# Table of volume per atom and density for crystals of three elements

Calculations with PBE in Quantum ESPRESSO gave the volume per atom and density of 13 crystals of three elements. The table shows the results.

```
crystal     structure  volume per atom (Å³)  density (g/cm³)
MgFeO3            R-3                   9.7             4.37
TaVC2           P-6m2                  10.1            10.50
V2AlO4       I4_1/amd                  10.2             4.50
InB3N4          P-6m2                  11.2             3.76
MnCoP           P-62m                  11.3             7.10
AlGa2N3         I-4m2                  11.4             5.06
TiVO4          Pmn2_1                  11.4             3.94
ZrTiO2            P-6                  11.8             6.03
AgSbO3            R-3                  14.5             6.37
VPtSi    half-Heusler                  16.4             9.26
CsSbF6            R-3                  20.4             3.76
ZnCdSe2          P3m1                  26.6             5.24
SiSnS4          F-43m                  50.2             1.52
```

We find no clear link between the volume per atom and the density here. The density of a crystal follows from two numbers. These are the mean atomic mass and the volume per atom. Dividing the first by the second and multiplying by 1.6605 gives g/cm³, for mass in u and volume in Å³.